For each of 6 crystals of space group P-6m2 that contain nitrogen, we calculated the formation energy, maximum zone-centre phonon frequency without LO shift and effective electron mass with PBEsol, using VASP, and the results are collected in the table below.

| crystal | formation energy (eV/atom) | max. phonon at Γ, no LO shift (cm⁻¹) | electron mass (mₑ) |
|---|---|---|---|
| MgTiIn2N4 | −0.495 | 582 | 0.807 |
| Sc5GaN6 | −1.653 | 683 | 0.508 |
| Sc3AlN4 | −1.734 | 740 | 0.449 |
| Y5GaN6 | −1.441 | 725 | 0.336 |
| GaAlN2 | −0.874 | 672 | 0.216 |
| YAlN2 | −1.185 | 651 | 0.138 |

A higher maximum zone-centre phonon frequency without LO shift and a lower formation energy tend to go together in these crystals, even if not every crystal fits the pattern. Not every pair follows this pattern. Compare Y5GaN6 and Sc5GaN6: Y5GaN6 has the higher maximum zone-centre phonon frequency without LO shift, 725 cm⁻¹ to 683 cm⁻¹, and still its formation energy, −1.441 eV/atom, is higher than the −1.653 eV/atom of Sc5GaN6. The formation energy ranges from −1.734 eV/atom for Sc3AlN4 up to −0.495 eV/atom for MgTiIn2N4.